For 11 crystals of two elements, the table gives the maximum zone-centre phonon frequency without LO shift and volume per atom that r2SCAN calculations in the unnamed plane-wave code yield.

<table>
<tr><th>crystal</th><th>structure</th><th>max. phonon at Γ, no LO shift (cm⁻¹)</th><th>volume per atom (Å³)</th></tr>
<tr><td>ZnS</td><td>rock salt</td><td>82.72</td><td>16.2</td></tr>
<tr><td>ZrS</td><td>rock salt</td><td>242.15</td><td>17.8</td></tr>
<tr><td>Nb2W3</td><td>R-3m</td><td>248.11</td><td>16.6</td></tr>
<tr><td>WMo</td><td>Cmme</td><td>256.58</td><td>15.8</td></tr>
<tr><td>HfSi2</td><td>I4/mmm</td><td>291.70</td><td>15.9</td></tr>
<tr><td>Ga3Os</td><td>P4_2/mnm</td><td>307.59</td><td>17.8</td></tr>
<tr><td>TiSi2</td><td>Fddd</td><td>440.14</td><td>14.0</td></tr>
<tr><td>SiGe</td><td>R-3m</td><td>489.48</td><td>21.4</td></tr>
<tr><td>BeS</td><td>zinc blende</td><td>563.96</td><td>14.4</td></tr>
<tr><td>Se2C</td><td>C222_1</td><td>662.43</td><td>21.0</td></tr>
<tr><td>Si5C7</td><td>C2</td><td>987.76</td><td>9.8</td></tr>
</table>

The volume per atom ranges from 9.8 Å³ for Si5C7 to 21.4 Å³ for SiGe. The volume per atom does not follow the maximum zone-centre phonon frequency without LO shift in any clear way here.